Using VASP, the density and effective hole mass of the 9 crystals of space group Pm that contain selenium collected in this table were computed with r2SCAN+D3(BJ). No calculation is involved in the mean atomic mass, which follows from the composition given by the formula.

```
crystal          mean atomic mass (u)  density (g/cm³)  hole mass (mₑ)
Hg4Se3S                         133.9            8.302           0.729
W4Te3Se5                        126.1            9.300           1.037
W3MoTeSe3S4                      95.0            7.973           0.860
W2SeS3                           90.5            8.057           0.693
Sc2SbAsTe2Se4                    85.8            5.464           0.238
GaIn3Se2S2                       79.5            4.950           0.306
Al4Ga2In2Te3Se5                  78.4            4.600           0.367
MoSeS                            69.0            5.974           0.818
ZrSeS2                           58.6            4.397           0.615
```

Moving to entries with a larger effective hole mass, one usually finds that the density is higher as well. One deviation concerns ZrSeS2 and Sc2SbAsTe2Se4, where the effective hole mass is larger for ZrSeS2 (0.615 mₑ, compared with 0.238 mₑ for Sc2SbAsTe2Se4) but the density of ZrSeS2 (4.397 g/cm³) is lower than that of Sc2SbAsTe2Se4 (5.464 g/cm³). Among these crystals, W4Te3Se5 has the largest effective hole mass, 1.037 mₑ, and Sc2SbAsTe2Se4 the smallest effective hole mass, 0.238 mₑ.